**Calculated mean nearest-neighbour distance and density of states near the Fermi level of crystals that contain boron**

The mean nearest-neighbour distance and density of states near the Fermi level of 11 crystals that contain boron were calculated with PBE in VASP, and the results are collected in the following table.

| crystal | structure | mean nearest-neighbour distance (Å) | DOS within 0.2 eV of the Fermi level (states/eV per atom) |
|---|---|---|---|
| MnBO3 | R-3c | 1.521 | 0.256 |
| LiBC5 | Amm2 | 1.589 | 0.022 |
| LaNiBN | P4/nmm | 1.896 | 0.454 |
| LaB2 | I4/mmm | 1.934 | 0.557 |
| FeCoNi2B4 | Pmm2 | 1.955 | 0.450 |
| Ir2B3 | C2/m | 2.016 | 0.314 |
| CoNiB | Ima2 | 2.116 | 1.070 |
| Sc4BN5 | R-3m | 2.160 | 0.013 |
| ZrHfCu6B | P4mm | 2.387 | 0.787 |
| InBSb2 | R3m | 2.455 | 0.210 |
| Nb4BPSe2 | P-3m1 | 2.456 | 0.556 |

In this set of crystals, knowing the density of states near the Fermi level tells us little about the mean nearest-neighbour distance. If we split the table, the 3 crystals that contain nickel come to a mean density of states near the Fermi level of 0.658 states/eV per atom, and the remaining ones to 0.339 states/eV per atom.

A similar density of states near the Fermi level does not guarantee a similar mean nearest-neighbour distance. For LaB2 and Nb4BPSe2 the density of states near the Fermi level is 0.557 states/eV per atom and 0.556 states/eV per atom, but the mean nearest-neighbour distance is 1.934 Å and 2.456 Å. The density of states near the Fermi level is highest for CoNiB, at 1.070 states/eV per atom, and lowest for Sc4BN5, at 0.013 states/eV per atom.